Maximum atomic spin moment and distance to the site's neighbours of point defects in crystals that contain oxygen

I ran PBE calculations in VASP 6.6.1 for 10 point defects in crystals that contain oxygen and collected their maximum atomic spin moment and distance to the site's neighbours in the table below.

```
crystal    crystal structure                                                              defect  max. spin moment of an atom (μB)  mean distance to neighbours (Å)
Y2O3                   P-3m1  As-doped, +1% biaxial strain in the (0001) plane, cell of 30 atoms                               0.3                            2.787
TiZnCl2O2                  –                                    S-doped, sheet, cell of 24 atoms                               0.5                            2.484
ScAl2BiO6                 R3                                          Sn-doped, cell of 40 atoms                               0.3                            2.299
Si2N2O                Cmc2_1                                           S-doped, cell of 30 atoms                               0.2                            2.235
MgSO4                   Cmcm                                                            16.7% Cu                               0.6                            2.164
HfO2                I4_1/amd                                          Nb-doped, cell of 30 atoms                               0.7                            2.064
MgAlGaO4                 R3m                                                               25% N                               0.7                            2.051
Mg2TiGeO6                 R3                                          Ga-doped, cell of 40 atoms                               0.1                            2.030
Na2WO4                spinel                                           V-doped, cell of 28 atoms                               0.2                            1.732
SiCO4                 C222_1                                                             6.25% N                               0.6                            1.419
```

Maximum atomic spin moment and distance to the site's neighbours do not appear to be related in any obvious way here.